# A table of crystals that contain palladium with their formation energy and elastic constant C12

We calculated the formation energy and elastic constant C12 of 9 crystals that contain palladium with PET-OMAD-S in UPET, and the table collects the results.

| crystal | structure | formation energy (eV/atom) | C12 (GPa) |
|---|---|---|---|
| TiHgPd2 | Heusler | -0.4369 | 171.6 |
| InPd3 | Cu3Au type | -0.4544 | 143.3 |
| AlPd | CsCl type | -0.8939 | 134.9 |
| AgPd2Bi | Heusler | -0.1899 | 120.1 |
| Ag9Pd5 | P3m1 | 0.0039 | 117.1 |
| LiPd2Bi | Heusler | -0.4407 | 96.7 |
| Y2InPdGe4 | P4/mmm | -0.5715 | 80.5 |
| PdAs2 | Pa-3 | -0.3443 | 71.2 |
| Li2AlPd | F-43m | -0.5087 | 60.2 |

The formation energy ranges from -0.8939 eV/atom for AlPd to 0.0039 eV/atom for Ag9Pd5. Sorting the crystals by elastic constant C12 gives no clear pattern in their formation energy.